Here we collect calculated values of the volume per atom and transverse speed of sound for 8 crystals that contain tantalum. Every value comes from PBEsol calculations run in VASP 6.6.1.

| crystal | volume per atom (Å³) | transverse speed of sound (km/s) |
|---|---|---|
| TaFe3 (Fm-3m) | 12.3 | 2.8 |
| TaNbC2 (Imm2) | 11.3 | 3.4 |
| TaNb2CN2 (Amm2) | 10.8 | 4.5 |
| TaGaO4 (P2/c) | 10.6 | 3.3 |
| TaPdSi (Pnma) | 14.8 | 2.8 |
| TiTaSi2 (P4/mmm) | 16.3 | 2.6 |
| Li2TaNbO6 (Pmm2) | 12.3 | 3.7 |
| TaNbW2 (P4mm) | 16.5 | 2.5 |

The transverse speed of sound and the volume per atom tend to move in opposite directions: a higher transverse speed of sound mostly goes with a smaller volume per atom. Compare Li2TaNbO6 with TaGaO4. The transverse speed of sound is 3.7 km/s for Li2TaNbO6 and 3.3 km/s for TaGaO4, so Li2TaNbO6 has the higher transverse speed of sound, but its volume per atom is larger: 12.3 Å³ against 10.6 Å³. The volume per atom ranges from 10.6 Å³ for TaGaO4 up to 16.5 Å³ for TaNbW2.